**Results for crystals with the rutile structure: bulk modulus, lattice parameter c and elastic constant C44**

The table lists the bulk modulus, lattice parameter c and elastic constant C44 of 8 crystals with the rutile structure, as calculated at the LDA level with VASP 6.6.1.

```
crystal  bulk modulus (GPa)  c (Å)  C44 (GPa)
WO2                   331.4   2.66        158
SiO2                  313.8   2.67        252
VO2                   278.3   2.72        142
NbO2                  269.2   2.87         93
TiO2                  245.4   2.92        124
MgH2                   55.2   2.98         38
HfO2                  243.3   3.18        108
HgH2                   23.5   3.22         11
```

Crystals with a higher elastic constant C44 tend to have a higher bulk modulus as well. Not every pair fits. For SiO2 the elastic constant C44 is 252 GPa and the bulk modulus is 313.8 GPa. For WO2 they are 158 GPa and 331.4 GPa. The bulk modulus of SiO2 is lower, although its elastic constant C44 is higher.